I ran r2SCAN calculations in VASP for 10 crystals of space group P-3m1, and the table gives their volume per atom and formation energy. I did not calculate the mean atomic mass. It comes directly from the chemical formula.

| crystal | volume per atom (Å³) | mean atomic mass (u) | formation energy (eV/atom) |
|---|---|---|---|
| La3ZnTl2 | 30.1 | 148.48 | −0.46 |
| CuAuPd2Sn2 | 17.2 | 118.46 | −0.22 |
| CoAgSn2 | 19.6 | 101.06 | 0.11 |
| TaNbC | 14.0 | 95.29 | −0.68 |
| In3Cu2 | 19.2 | 94.31 | 0.01 |
| Mg2PbSe3 | 23.4 | 82.12 | −1.16 |
| ZnCd5O6 | 12.6 | 60.29 | −1.29 |
| AlNi2 | 11.2 | 48.12 | −0.50 |
| CrMoN2 | 9.1 | 43.99 | −0.49 |
| ReMo2O9 | 13.5 | 43.51 | −1.92 |

Where the mean atomic mass is higher, the volume per atom is mostly larger too. Against this trend, CuAuPd2Sn2 has a volume per atom of 17.2 Å³, which is smaller than the 23.4 Å³ of Mg2PbSe3, although its mean atomic mass of 118.46 u is higher than the 82.12 u of Mg2PbSe3. Of the crystals in the table, La3ZnTl2 has the largest volume per atom, at 30.1 Å³, and CrMoN2 has the smallest volume per atom, at 9.1 Å³.